The table below summarises the change in volume per atom, distance to the site's neighbours and substitution energy of 15 boron-doped crystals that contain carbon. All values were obtained from SevenNet-0 calculations performed in SevenNet 0.13.0.

| crystal | crystal structure | defect | change in volume (%) | mean distance to neighbours (Å) | substitution energy (eV) |
|---|---|---|---|---|---|
| Zr2CN | R-3m | B-doped, cell of 28 atoms | 0.80 | 2.369 | 0.744 |
| Zr2Hf2CN3 | R3m | B-doped, cell of 32 atoms | 1.14 | 2.343 | 1.966 |
| ZrNbCN | P4/mmm | B-doped, +3.6% biaxial strain in the (001) plane, cell of 32 atoms | 0.48 | 2.336 | -0.225 |
| Hf3CN2 | P2/m | B-doped, cell of 24 atoms | 1.65 | 2.317 | 2.377 |
| Hf2Ta3NbC6 | Pm | B-doped, cell of 24 atoms | 0.88 | 2.312 | 0.442 |
| HfTa2Nb2C5 | R3m | B-doped, cell of 30 atoms | 0.67 | 2.303 | -0.154 |
| ScTaCO | P-6m2 | B-doped, cell of 32 atoms | 1.09 | 2.269 | 0.919 |
| TiC | rock salt | B-doped, cell of 54 atoms | 0.44 | 2.242 | 0.892 |
| Si5SnC6 | P3m1 | B-doped, cell of 48 atoms | 0.35 | 2.113 | 0.336 |
| Si3C2 | R-3m | B-doped, cell of 40 atoms | 0.77 | 2.013 | 0.771 |
| TiSi4C5 | R3m | B-doped, cell of 40 atoms | 1.25 | 2.009 | 1.431 |
| SiC | P6_3mc | B-doped, cell of 32 atoms | 1.45 | 2.001 | 1.613 |
| LaC2 | I4/mmm | B-doped, cell of 24 atoms | 0.66 | 1.424 | 0.538 |
| Na2PdC2 | P-3m1 | B-doped, cell of 30 atoms | 1.10 | 1.392 | 0.930 |
| CaCdC2O6 | R-3 | B-doped, cell of 40 atoms | 0.57 | 1.383 | -1.224 |

The largest change in volume per atom in the table belongs to B-doped Hf3CN2 (1.65 %), and the smallest to B-doped Si5SnC6 (0.35 %). On the whole, the data show a positive tendency, with a larger change in volume per atom mostly found alongside a higher substitution energy. B-doped TiC and B-doped Hf2Ta3NbC6 run counter to this tendency. The substitution energy of B-doped TiC (0.892 eV) exceeds that of B-doped Hf2Ta3NbC6 (0.442 eV), whereas the change in volume per atom of B-doped TiC (0.44 %) is smaller than that of B-doped Hf2Ta3NbC6 (0.88 %).